For 12 crystals that contain indium, I calculated the band gap and effective electron mass with LDA in CP2K. The results are in the table below. The structures were not relaxed in these calculations but had been relaxed with PBE before.

| crystal | structure | band gap (eV) | electron mass (mₑ) |
|---|---|---|---|
| GaInTeSe | C2 | 0.4 | 0.537 |
| Sc8AlInN10 | P-1 | 0.4 | 0.316 |
| Y5InN6 | C2/m | 0.6 | 0.274 |
| Sc4InN5 | C2/m | 0.7 | 0.413 |
| YScIn2N4 | C2 | 0.7 | 0.122 |
| In2O3 | Ia-3 | 0.7 | 0.146 |
| LaInCu2O4 | C2/m | 0.9 | 0.488 |
| AlInCdO4 | Imma | 1.3 | 0.201 |
| Y2AlIn2N5 | Imm2 | 1.3 | 0.196 |
| Sc2GaInN4 | Pmm2 | 1.5 | 0.468 |
| YSc2AlIn2N6 | Cm | 1.6 | 0.306 |
| Al3In2N5 | R-3m | 1.8 | 0.333 |

Across these crystals, the effective electron mass and the band gap vary without any clear relation to each other. The effective electron mass is largest for GaInTeSe and smallest for YScIn2N4, at 0.537 mₑ and 0.122 mₑ. Of the crystals in the table, 4 contain yttrium. Their mean effective electron mass is 0.225 mₑ, while that of the others is 0.363 mₑ.

The band gaps given here come from LDA, which usually yields values smaller than measured ones.